The table below gives the band gaps of 12 crystals that contain sulfur, calculated with SCAN in VASP. The structures used had previously been relaxed with PBEsol. The mean atomic mass requires no calculation, being determined by the formula.

```
crystal      structure  band gap (eV)  mean atomic mass (u)
Cu2ZnSnS4        I-42m            0.3                  54.9
K2S3N2O3            Pm            1.3                  25.0
Mg3Zn5Se4S4         Pm            2.4                  52.7
MnRhS4          P2_1/c            0.0                  47.7
Zn3Hg2SeS4        Imm2            0.8                  80.5
MoSnS4           P-4m2            0.0                  57.1
Sc2GaInS6        P-6m2            0.6                  46.7
ZrHf3S8           Amm2            1.0                  73.6
HgS          rock salt            0.0                 116.3
ScTlS2            R-3m            1.0                  78.4
Cd5SeS4          I-4m2            1.3                  76.9
NaVS2              R3m            0.2                  34.5
```

For the 3 crystals that contain selenium, the band gap averages 1.5 eV. The remaining entries average 0.5 eV. There is no evident connection here between band gap and mean atomic mass.